Point defects in crystals that contain barium and their calculated maximum atomic spin moment, maximum gap near the Fermi level and change in volume per atom

In this exercise we examine 6 point defects in crystals that contain barium. The table reports their maximum atomic spin moment, maximum gap near the Fermi level and change in volume per atom, each calculated with r2SCAN as implemented in the unnamed code.

<table>
<tr><th>crystal</th><th>crystal structure</th><th>defect</th><th>max. spin moment of an atom (μB)</th><th>max. gap near the Fermi level (eV)</th><th>change in volume (%)</th></tr>
<tr><td>Ba4Ta2O9</td><td>P6_3/m</td><td>Ti-doped, cell of 30 atoms</td><td>0.2</td><td>4.289</td><td>-0.9</td></tr>
<tr><td>BaAl2O4</td><td>P6_322</td><td>25% Pb</td><td>0.2</td><td>2.407</td><td>8.4</td></tr>
<tr><td>BaNiO2</td><td>Cmcm</td><td>25% Al</td><td>0.5</td><td>0.754</td><td>0.6</td></tr>
<tr><td>BaLaAlS4</td><td>P2_1/m</td><td>Zr-doped, cell of 28 atoms</td><td>0.5</td><td>1.700</td><td>-1.7</td></tr>
<tr><td>BaZrO3</td><td>I4/mcm</td><td>V-doped, cell of 40 atoms</td><td>0.8</td><td>1.316</td><td>-1.9</td></tr>
<tr><td>BaS</td><td>rock salt</td><td>12.5% N</td><td>0.9</td><td>1.311</td><td>-3.4</td></tr>
</table>

Among these crystals, BaAl2O4 with 25% Pb has the largest change in volume per atom and BaS with 12.5% N the smallest. The change in volume per atom and the maximum atomic spin moment tend to move in opposite directions: where the change in volume per atom is larger, the maximum atomic spin moment is mostly smaller. The tendency does not hold in every case. Compare BaNiO2 with 25% Al and Ti-doped Ba4Ta2O9: the former has the larger change in volume per atom (0.6 % against -0.9 %), but its maximum atomic spin moment is larger (0.5 μB against 0.2 μB).